Table contents: minimum direct gap and formation energy of 10 crystals that contain sulfur, from r2SCAN calculations performed with the unnamed code.

| crystal | structure | minimum direct gap (eV) | formation energy (eV/atom) |
|---|---|---|---|
| MgZnS2 | P3m1 | 3.046 | −1.31 |
| Mg2Zn2CdS5 | Imm2 | 2.657 | −1.22 |
| SrAg2S2 | I4_1/amd | 2.494 | −1.07 |
| Ca3SiS | P3m1 | 1.084 | −0.95 |
| Cd6SeS5 | P-62m | 1.120 | −0.68 |
| Ga2Cu2Se3S | C2 | 0.735 | −0.61 |
| MgAg2GeSe2S2 | Fmm2 | 0.827 | −0.59 |
| GaAgSnS4 | I-4 | 1.952 | −0.57 |
| InAgS2 | I4/mcm | 0.868 | −0.39 |
| Cu2PbS2 | I4/mmm | 0.381 | −0.35 |

In most cases the minimum direct gap is smaller where the formation energy is higher. GaAgSnS4 deviates from this trend: its formation energy (−0.57 eV/atom) exceeds that of Ca3SiS (−0.95 eV/atom), yet its minimum direct gap (1.952 eV) is larger than that of Ca3SiS (1.084 eV). Among the listed crystals, formation energy is highest for Cu2PbS2 (−0.35 eV/atom) and lowest for MgZnS2 (−1.31 eV/atom).